Let's look at 12 point defects in crystals that contain chlorine. We use GPAW 26.7.0 with PBE to calculate their gap between filled and empty levels and maximum atomic spin moment, and the table sums them up. Before these calculations, we relax the crystal structures with a different method, PBEsol.

\begin{tabular}{lrrrr}
\hline
crystal & crystal structure & defect & gap between filled and empty levels (eV) & max. spin moment of an atom (μB) \\
\hline
KCl & rock salt & Se-doped, cell of 32 atoms & 0.000 & 0.351 \\
KNa4Cl5 & Immm & H interstitial, cell of 31 atoms & 2.092 & 0.226 \\
CsCl & CsCl type & Cl interstitial, cell of 33 atoms & 0.660 & 0.229 \\
Li3ClO & Pm-3m & Se-doped, cell of 40 atoms & 0.000 & 0.170 \\
NaClO4 & Cmcm & Cl vacancy, cell of 35 atoms & 0.409 & 0.502 \\
Li5AgCl6 & P-3m1 & Se-doped, cell of 48 atoms & 0.000 & 0.298 \\
Na3ClO & Pm-3m & 25\% P & 0.000 & 0.291 \\
ZrHfN2Cl2 & – & In-doped, sheet, cell of 24 atoms & 0.526 & 0.224 \\
Cs2Ge2Br3Cl3 & Cm & Cl vacancy (1-fold site), cell of 29 atoms & 0.072 & 0.160 \\
Li6MgCl8 & Fm-3m & Co-doped, cell of 30 atoms & 1.507 & 1.772 \\
ScTeCl & – & 8.33\% Si, sheet & 0.660 & 0.207 \\
LiCl & Immm & Cl vacancy, +1.5\% biaxial strain in the (110) plane, cell of 53 atoms & 0.830 & 0.014 \\
\hline
\end{tabular}

The maximum atomic spin moment doesn't separate the H interstitial in KNa4Cl5 from the Cl interstitial in CsCl (0.226 μB against 0.229 μB), but the gap between filled and empty levels does: 2.092 eV against 0.660 eV. We find no clear link between maximum atomic spin moment and gap between filled and empty levels across this table.